We calculated electron affinity and minimum direct gap for 8 films that contain cadmium. All values come from PBE+D3 calculations carried out in GPAW. The crystal structures used here had been relaxed beforehand with PBE.

| crystal | crystal structure | film | electron affinity (eV) | minimum direct gap (eV) |
|---|---|---|---|---|
| CaCdF4(100) | Pmmn | 3.9 Å | 3.38 | 4.066 |
| ZnCdTe2(11-20) | P3m1 | 4.5 Å | 2.94 | 2.610 |
| MgZnCdTe3(11-20) | P3m1 | 9.1 Å | 3.69 | 1.773 |
| CdHgTeSe(11-20) | R3m | 4.6 Å | 3.54 | 1.756 |
| Cd2TeSe(11-20) | P3m1 | 6.8 Å | 3.98 | 1.644 |
| CdS(10-10) | wurtzite | 7.3 Å | 4.37 | 1.591 |
| CdTe(10-10) | wurtzite | 12.1 Å | 4.07 | 1.250 |
| CdSnO3(100) | C2/m | 17.4 Å | 6.08 | 0.775 |

On the whole, minimum direct gap and electron affinity move in opposite directions here: where the minimum direct gap is larger, the electron affinity is mostly smaller. A departure from this pattern is seen for CaCdF4(100) and ZnCdTe2(11-20). Their minimum direct gaps are 4.066 eV and 2.610 eV, so CaCdF4(100) has the larger minimum direct gap, but the electron affinities are 3.38 eV and 2.94 eV, so the electron affinity of CaCdF4(100) is larger.